Crystals that contain chromium and their calculated density and mean nearest-neighbour distance

For 11 crystals that contain chromium, the density and mean nearest-neighbour distance given here were obtained from MACE-MPA-0 calculations carried out with MACE 0.3.16.

| crystal | structure | density (g/cm³) | mean nearest-neighbour distance (Å) |
|---|---|---|---|
| Rb3Cr2AgO8 | P-3m1 | 3.8 | 2.00 |
| CaCr2O4 | spinel | 4.0 | 2.07 |
| ZnCr2Se4 | spinel | 5.4 | 2.50 |
| CrSnO4 | Cmmm | 5.7 | 1.96 |
| Ti3Cr2N5 | C2/m | 5.9 | 2.03 |
| ZrTiCrN3 | Imm2 | 6.3 | 2.09 |
| Cr2BiSbO6 | R3 | 6.7 | 2.10 |
| CrMoN2 | P6_3/mmc | 7.8 | 2.10 |
| Cr3Mo3Si2 | R32 | 7.8 | 2.42 |
| Zr2HfCrN4 | P4mm | 8.5 | 2.15 |
| TaCr2 | cubic Laves | 11.3 | 2.59 |

Among the entries, TaCr2 has the highest density at 11.3 g/cm³, while Rb3Cr2AgO8 has the lowest, at 3.8 g/cm³. The mean nearest-neighbour distance and the density tend to rise together: where the mean nearest-neighbour distance is larger, the density is mostly higher too.

This is not without exceptions. ZnCr2Se4, whose mean nearest-neighbour distance of 2.50 Å is larger than that of Cr2BiSbO6 (2.10 Å), has a density of 5.4 g/cm³, which is lower than the 6.7 g/cm³ of Cr2BiSbO6. Taken separately, the 4 crystals that contain oxygen average 5.0 g/cm³ in density, and the rest average 7.6 g/cm³. These results say nothing about whether each of the crystals can be made, and several exist only on paper.